For 9 crystals of space group P3m1 that contain selenium, the density and lattice parameter a given below were obtained from PET-OMAD-S+D3(BJ) calculations performed in UPET. The column for mean atomic mass is derived from the formula and does not depend on the calculations.

```
crystal     density (g/cm³)  mean atomic mass (u)   a (Å)
ZnBeCdSe3              5.44                 70.62  3.9034
WMo3Se4S4              7.26                 76.32  3.1708
Mo2Se3S                7.07                 76.81  3.2008
Zn3Te2Se               5.83                 88.39  4.1337
W2Mo2Se7S              8.59                 95.37  3.2188
Mg2HgTe2Se             5.36                 97.23  4.4176
Cd3Te2Se               5.99                111.90  4.4353
Hg3Te2Se               8.23                155.99  4.4569
Bi3Te2Se               8.83                160.19  4.2602
```

The data show a tendency for the mean atomic mass to be higher in crystals whose lattice parameter a is larger. The tendency does not hold for ZnBeCdSe3 relative to Mo2Se3S: with 3.9034 Å against 3.2008 Å, ZnBeCdSe3 has the larger lattice parameter a, but its mean atomic mass of 70.62 u is lower than that of Mo2Se3S, 76.81 u. With 4.4569 Å, Hg3Te2Se shows the largest lattice parameter a of the crystals listed, whereas WMo3Se4S4 shows the smallest lattice parameter a, 3.1708 Å.